Here we look at 16 crystals that contain iron. Their volume per atom, formation energy and density were calculated in MACE 0.3.16 with MACE-MPA-0, and the table below shows the results.

```
crystal              volume per atom (Å³)  formation energy (eV/atom)  density (g/cm³)
Mn4Fe7RhSi4 (P-43m)                  11.2                       -0.37            7.642
CrAl2FeCo4 (R-3m)                    11.6                       -0.29            7.089
V2Ga2Fe3Co (R3m)                     11.9                       -0.28            8.165
TiFeCo2 (Heusler)                    12.3                       -0.22            7.490
V2FeRu (P4/mmm)                      12.8                       -0.20            8.373
MnFeNi4Pt2 (C2/m)                    12.7                       -0.17           11.981
Fe2Ni2PdPt3 (Pmm2)                   13.8                       -0.17           13.848
FeNi2Pt (Pm)                         12.6                       -0.14           12.179
MnFe3Pd2Pt2 (Pmmm)                   14.1                       -0.14           12.137
MnFe2CoPd8 (Pmm2)                    14.6                       -0.11           10.185
Fe3NiPdPt (Amm2)                     13.3                       -0.11           11.017
MnFePt (I4mm)                        13.8                       -0.11           12.252
Fe3Co2Pt (P-3m1)                     12.6                       -0.06           10.544
Fe3Co2Rh (Pmma)                      12.4                       -0.04            8.674
Fe5Ni3 (Im-3m)                       11.7                        0.04            8.060
Ta4Fe4Bi3Sb (P-43m)                  17.7                        0.16           13.278
```

Of all the crystals here, Fe2Ni2PdPt3 has the highest density (13.848 g/cm³), while CrAl2FeCo4 has the lowest (7.089 g/cm³). Crystals with a higher density tend to have a larger volume per atom as well. Not every pair follows the trend. Compare FeNi2Pt and MnFe2CoPd8: the density is 12.179 g/cm³ for FeNi2Pt and 10.185 g/cm³ for MnFe2CoPd8, while the volume per atom is 12.6 Å³ and 14.6 Å³, so here the volume per atom is smaller for the crystal whose density is higher. To obtain the density, divide the mean atomic mass by the volume per atom. If the mass is given in u and the volume in Å³, a factor of 1.6605 converts the result to g/cm³.